**Calculated mean nearest-neighbour distance, minimum optical phonon frequency and density of crystals of two elements**

For this exercise we took 9 crystals of two elements and calculated their mean nearest-neighbour distance, minimum optical phonon frequency and density with AM05, using VASP 6.6.1. The results are in the table. Unlike the other columns, the mean atomic mass needed no calculation. We worked it out from the formula.

```
crystal     structure  mean nearest-neighbour distance (Å)  min. optical phonon at Γ (cm⁻¹)  density (g/cm³)  mean atomic mass (u)
LaAu2          P6/mmm                                2.909                               58            12.76                   178
InAu2          I4/mmm                                2.821                               83            15.07                   170
WSi2           I4/mmm                                2.593                              268            10.01                    80
CoGe            P2_13                                2.364                              146             9.18                    66
Zn2C     antifluorite                                2.222                              208             7.02                    48
CoSi            P2_13                                2.293                              212             6.89                    44
Al3Co      Cu3Au type                                2.660                              158             4.36                    35
BaB6            Pm-3m                                1.934                              182             4.39                    29
MgO2             Pa-3                                1.685                              219             3.28                    19
```

Looking down the minimum optical phonon frequency column, we found the largest value for WSi2 (268 cm⁻¹) and the smallest for LaAu2 (58 cm⁻¹). As a rule, a larger mean nearest-neighbour distance went along with a lower minimum optical phonon frequency in this table. The rule was a tendency, and it had exceptions. The trend breaks for WSi2 and BaB6. Although the mean nearest-neighbour distance of WSi2 is larger (2.593 Å, compared with 1.934 Å for BaB6), the minimum optical phonon frequency of WSi2 is higher (268 cm⁻¹, compared with 182 cm⁻¹).